# Computed minimum direct gap, electron affinity and ionisation energy for a set of films with (100) faces

For each of 7 films with (100) faces, the minimum direct gap, electron affinity and ionisation energy given in the table were obtained from MS2 calculations carried out with GPAW 26.7.0. The geometries were taken from an earlier relaxation with PBE.

\begin{tabular}{lrrrrr}
\hline
crystal & crystal structure & film & minimum direct gap (eV) & electron affinity (eV) & ionisation energy (eV) \\
\hline
GaPO4(100) & I-4 & 7.5 Å & 3.340 & 5.30 & 8.6 \\
Ga2AsP(100) & Pmn2\_1 & 7.9 Å & 2.034 & 3.77 & 5.6 \\
Na3PSe4(100) & P-42\_1c & 11.1 Å & 2.022 & 3.69 & 5.7 \\
Al4GaAs2P3(100) & Imm2 & 7.9 Å & 1.686 & 4.16 & 5.8 \\
Si2Ge(100) & C2/m & 11.8 Å, H-capped & 1.430 & 3.49 & 4.9 \\
AlGa2SbAs2(100) & I-4m2 & 4.2 Å & 1.187 & 3.94 & 5.1 \\
NaAlGe(100) & P4/nmm & 4.2 Å & 0.375 & 2.87 & 3.2 \\
\hline
\end{tabular}

For most pairs of crystals in the table, the one with the larger electron affinity also has the higher ionisation energy. An exception is AlGa2SbAs2(100). Its electron affinity (3.94 eV) is larger than that of Na3PSe4(100) (3.69 eV), yet its ionisation energy, 5.1 eV, is lower than the 5.7 eV of Na3PSe4(100). The electron affinity ranges from 2.87 eV for NaAlGe(100) to 5.30 eV for GaPO4(100).